Below are 9 point defects in crystals that contain silver. For each one the table gives the maximum gap near the Fermi level, change in volume per atom and distance to the site's neighbours, as calculated with PBE in VASP 6.6.1.

```
crystal     crystal structure                                              defect  max. gap near the Fermi level (eV)  change in volume (%)  mean distance to neighbours (Å)
Ag2BrCl                  R-3m  7.14% Zn, −1.5% biaxial strain in the (0001) plane                               0.694                   0.6                           2.6442
Ag2PbO2                  C2/c                                              25% Zn                               1.359                  -1.3                           1.8846
AlAgSeS                    Cc                                            12.5% Si                               1.118                   0.6                           2.3720
Cs2InAgBr6             I4/mmm                          Cl-doped, cell of 30 atoms                               0.407                  -0.7                           2.7397
Ag4SO                   P-43m                           F-doped, cell of 24 atoms                               0.303                   3.2                           2.2778
Na4AgCl5                 Immm                           S-doped, cell of 30 atoms                               2.302                  -0.7                           2.7114
KLi2AgF4                  I-4                          Mg-doped, cell of 32 atoms                               2.406                   0.9                           1.9612
Na3Ag2Cl5                R-3m                          Mg-doped, cell of 30 atoms                               2.345                   2.0                           2.5669
Cu3Ag3N2                P-4m2                          Mg-doped, cell of 32 atoms                               0.413                   0.1                           2.0495
```

At the top end of the distance to the site's neighbours range sits Cl-doped Cs2InAgBr6 with 2.7397 Å, and at the bottom end sits Ag2PbO2 with 25% Zn with 1.8846 Å. There is no obvious link between distance to the site's neighbours and maximum gap near the Fermi level among these crystals.